Worked example on hafnium-doped crystals: gap between filled and empty levels and distance to the site's neighbours

For this exercise, the gap between filled and empty levels and distance to the site's neighbours of 9 hafnium-doped crystals were calculated with PBEsol, using Quantum ESPRESSO, and collected in the table below.

```
crystal   crystal structure                             defect  gap between filled and empty levels (eV)  mean distance to neighbours (Å)
Ge3N4                 I-43d         Hf-doped, cell of 28 atoms                                     1.772                           2.0251
YAsO4                I4_1/a         Hf-doped, cell of 24 atoms                                     0.330                           2.2213
TiPtSn         half-Heusler         Hf-doped, cell of 24 atoms                                     0.797                           2.6986
Ti3Al              P6_3/mmc         Hf-doped, cell of 24 atoms                                     0.000                           2.8848
TiO2               I4_1/amd         Hf-doped, cell of 30 atoms                                     2.217                           2.0473
TiVAl2O6                R-3         Hf-doped, cell of 40 atoms                                     0.000                           2.0669
Y3ScO6                   R3         Hf-doped, cell of 30 atoms                                     0.000                           2.1155
TiCdCl6                   –  Hf-doped, sheet, cell of 32 atoms                                     2.079                           2.4536
KNbO3                   R3m         Hf-doped, cell of 35 atoms                                     0.000                           2.0728
```

Although their distances to the site's neighbours were close (2.0473 Å for Hf-doped TiO2, 2.0728 Å for Hf-doped KNbO3), the gaps between filled and empty levels differed clearly: 2.217 eV against 0.000 eV. The gap between filled and empty levels did not follow the distance to the site's neighbours in any clear way here.